## Lanthanum vacancies: defect formation energy and outward shift of the neighbours

This table gives defect formation energy and outward shift of the neighbours for 16 lanthanum vacancies, all values calculated with PBE in VASP.

| crystal | crystal structure | defect | defect formation energy (eV) | mean outward shift of neighbours (Å) |
|---|---|---|---|---|
| La2TiZnO6 | R-3 | La vacancy, cell of 29 atoms | 11.7 | 0.257 |
| LaFeO3 | R-3c | La vacancy, cell of 29 atoms | 8.6 | 0.235 |
| La2BiO2 | I4/mmm | La vacancy, cell of 24 atoms | 6.5 | 0.183 |
| La2I3Br3 | P-6 | La vacancy (next to 3 Br and 6 I), cell of 23 atoms | 8.5 | 0.111 |
| LaAlO3 | I4/mcm | La vacancy, cell of 39 atoms | 11.9 | 0.091 |
| LaYAl2O6 | R32 | La vacancy, cell of 39 atoms | 12.4 | 0.072 |
| LaScAl2O6 | Imm2 | La vacancy, cell of 39 atoms | 12.2 | 0.051 |
| LaSb | rock salt | La vacancy, cell of 31 atoms | 5.4 | 0.034 |
| La2Mg17 | P6_3/mmc | La vacancy (18-fold site), cell of 37 atoms | 2.4 | 0.024 |
| LaNi2P2 | I4/mmm | La vacancy, cell of 24 atoms | 4.2 | -0.015 |
| La4Sb3 | I-43d | La vacancy, cell of 27 atoms | 1.7 | -0.015 |
| LaRuSi | P4/nmm | La vacancy, cell of 23 atoms | 2.9 | -0.016 |
| La2FeRuSi2 | P-4m2 | La vacancy, cell of 23 atoms | 2.9 | -0.017 |
| La3AgGeS7 | P6_3 | La vacancy, cell of 23 atoms | 8.1 | -0.019 |
| LaCr2BO6 | R32 | La vacancy, cell of 39 atoms | 5.4 | -0.383 |
| Li2LaAl | Heusler | La vacancy, cell of 31 atoms | 1.1 | -0.542 |

A higher defect formation energy tends to go with a larger outward shift of the neighbours. The La vacancy in La3AgGeS7 departs from this: its defect formation energy is higher than that of the La vacancy in La2Mg17 (8.1 eV against 2.4 eV), yet its outward shift of the neighbours is smaller (-0.019 Å against 0.024 Å). A second deviation occurs between the La vacancy in LaCr2BO6 and the La vacancy in La4Sb3, where the higher defect formation energy belongs to the La vacancy in LaCr2BO6 (5.4 eV against 1.7 eV) but the outward shift of the neighbours of the La vacancy in LaCr2BO6, -0.383 Å, is smaller than that of the La vacancy in La4Sb3, -0.015 Å. For the 7 crystals that contain oxygen, the mean defect formation energy is 9.8 eV, against 4.1 eV for the others. The La vacancy in Li2LaAl has the lowest defect formation energy (1.1 eV), and the La vacancy in LaYAl2O6 the highest (12.4 eV).